Listed below are the calculated substitution energy, change in volume per atom and distance to the site's neighbours of 14 gold-doped crystals. The calculations were done with SevenNet-0 in SevenNet.

| crystal | crystal structure | defect | substitution energy (eV) | change in volume (%) | mean distance to neighbours (Å) |
|---|---|---|---|---|---|
| Zn2Pt | antifluorite | Au-doped, cell of 24 atoms | 0.37 | 0.9 | 2.67 |
| Al2CdTe4 | I-4 | Au-doped, cell of 35 atoms | 0.67 | -1.0 | 2.75 |
| Hf2NiPtGe2 | P-4m2 | Au-doped, cell of 24 atoms | 0.94 | 2.8 | 2.69 |
| PdPtSi | I-4m2 | Au-doped, +3% biaxial strain in the (001) plane, cell of 24 atoms | 1.03 | 0.6 | 2.75 |
| Ca3PbF8 | P4/mmm | Au-doped, cell of 48 atoms | 4.79 | -0.7 | 2.53 |
| FeNi3 | Cu3Au type | Au-doped, cell of 32 atoms | 0.74 | 2.0 | 2.59 |
| MgNi | CsCl type | Au-doped, cell of 32 atoms | -1.03 | 2.1 | 2.75 |
| Al3Rh | P4/mmm | Au-doped, cell of 32 atoms | 1.52 | 1.1 | 2.76 |
| MgBe8CdCu2 | P-4m2 | Au-doped, cell of 48 atoms | -0.48 | 1.2 | 2.67 |
| PdSe | NiAs type | Au-doped, cell of 36 atoms | 0.85 | 0.7 | 2.78 |
| MgCu2 | R-3m | Au-doped, −1.5% biaxial strain in the (111) plane, cell of 24 atoms | -0.20 | -0.5 | 2.90 |
| ScAl | CsCl type | Au-doped, cell of 32 atoms | -0.65 | -0.1 | 2.91 |
| MnPt3 | Cu3Au type | Au-doped, cell of 32 atoms | 1.64 | 0.7 | 2.83 |
| TaRu3 | Cu3Au type | Au-doped, cell of 32 atoms | 0.69 | 0.9 | 2.81 |

The substitution energy ranges from -1.03 eV for Au-doped MgNi to 4.79 eV for Au-doped Ca3PbF8. For these crystals, the distance to the site's neighbours and the substitution energy appear to vary independently of each other. For the 3 crystals that contain magnesium, the mean substitution energy comes to -0.57 eV. The other crystals give a mean of 1.14 eV. We consider neutral defects only, and their energies are for atoms exchanged with the pure elements.